Calculated defect formation energy and gap between filled and empty levels are given for 9 point defects in crystals that contain oxygen, using vdW-DF-cx as implemented in SIESTA 5.4.2.

| crystal | crystal structure | defect | defect formation energy (eV) | gap between filled and empty levels (eV) |
|---|---|---|---|---|
| MgZn2O3 | I-4m2 | O vacancy (next to 2 Mg and 2 Zn), cell of 29 atoms | 5.3 | 2.00 |
| ZrTi2Pb3O9 | Pm | Pb vacancy (8-fold site), cell of 29 atoms | 4.6 | 0.47 |
| Li8PbO6 | R-3 | Li vacancy (3-fold site), cell of 29 atoms | 4.3 | 0.00 |
| NiO | P4_2/mmc | O vacancy, cell of 31 atoms | 3.6 | 0.00 |
| NiSnCl2O2 | Pmm2 | Cl vacancy (next to 2 Ni), cell of 23 atoms | 2.8 | 0.00 |
| Ba2TiPbO6 | Fm-3m | O vacancy, cell of 29 atoms | 2.5 | 0.69 |
| Sn3PbO8 | Cmmm | O vacancy (site 2 of 3), cell of 23 atoms | 2.4 | 0.74 |
| KCaCO3F | P-6m2 | Ca interstitial, cell of 29 atoms | 0.8 | 1.84 |
| LiCu3O2 | R-3m | O interstitial, cell of 25 atoms | -0.5 | 0.00 |

We find the lowest defect formation energy for the O interstitial in LiCu3O2, -0.5 eV, and the highest for the O vacancy in MgZn2O3, 5.3 eV. No clear relation between defect formation energy and gap between filled and empty levels is apparent in this table.

Here the defects carry no charge, and their energies assume atoms are exchanged with the pure elements.